### Crystals of space group Pm: density and formation energy

The density and formation energy given here for 6 crystals of space group Pm are computed values. They come from r2SCAN calculations carried out with the unnamed code. The mean atomic mass is given for reference. It is obtained from the formula, not from the calculations.

```
crystal       density (g/cm³)  mean atomic mass (u)  formation energy (eV/atom)
Si4GeSnN8                4.23                 29.70                      -0.777
AlGa2InPN3               5.18                 44.28                      -0.441
NiRuSiGe                 8.06                 65.12                      -0.438
HfTiW2Si4                9.79                 88.30                      -0.346
Pd4Ir4Si5Ge3            10.73                 97.05                      -0.570
MgCd5Te6                 5.34                112.66                      -0.647
```

In this table, mean atomic mass and density mostly rise together. A few crystals may depart from this. MgCd5Te6 and HfTiW2Si4 run against this trend. MgCd5Te6 has the higher mean atomic mass (112.66 u against 88.30 u). Yet its density is lower, at 5.34 g/cm³ against 9.79 g/cm³. MgCd5Te6 is less dense than HfTiW2Si4, although its atoms are heavier. The reason is the space each atom occupies. The volume per atom is 35.02 Å³ for MgCd5Te6 and 14.97 Å³ for HfTiW2Si4. Since density is mean atomic mass over volume per atom, the larger volume of MgCd5Te6 outweighs its heavier atoms. The density of Pd4Ir4Si5Ge3 is the highest in this set, at 10.73 g/cm³. At the other end, Si4GeSnN8 has a density of 4.23 g/cm³.